Maximum gap near the Fermi level and distance to the site's neighbours of point defects in crystals that contain molybdenum

For 12 point defects in crystals that contain molybdenum, we calculated the maximum gap near the Fermi level and distance to the site's neighbours with r2SCAN+rVV10, using the unnamed code, and collect the results here.

| crystal | crystal structure | defect | max. gap near the Fermi level (eV) | mean distance to neighbours (Å) |
|---|---|---|---|---|
| NiMoO4 | P2/c | Cu-doped, cell of 24 atoms | 0.6 | 2.0442 |
| MoO3 | Pnma | 12.5% Zr | 1.0 | 2.0631 |
| Ba3MoO6 | C2/m | Lu-doped, cell of 40 atoms | 2.1 | 2.2355 |
| MoS2 | P6_3/mmc | Cr-doped, cell of 24 atoms | 0.7 | 2.3243 |
| WMo2Te4Se2 | P3m1 | P-doped, cell of 63 atoms | 0.3 | 2.3721 |
| MoSeS | P-6m2 | Cl-doped, cell of 24 atoms | 0.8 | 2.4884 |
| MoTeS | R3m | 14.3% As | 0.4 | 2.5391 |
| MoTe2 | P6_3/mmc | 25% Se | 0.7 | 2.5595 |
| WMoSe4 | P-6m2 | Ga-doped, cell of 24 atoms | 0.6 | 2.5695 |
| Sr3MoO6 | P2_1/c | Se-doped, cell of 40 atoms | 2.0 | 2.6248 |
| WMoTe4 | P-6m2 | Sb-doped, cell of 24 atoms | 0.5 | 2.7318 |
| WMo3Te7Se | P3m1 | 4.76% Sb | 0.7 | 2.7656 |

The largest distance to the site's neighbours in the table belongs to WMo3Te7Se with 4.76% Sb (2.7656 Å), the smallest to Cu-doped NiMoO4 (2.0442 Å). Here the maximum gap near the Fermi level does not follow the distance to the site's neighbours in any obvious way. Taken as a group, the 4 crystals that contain oxygen have a mean distance to the site's neighbours of 2.2419 Å, while the others have one of 2.5438 Å.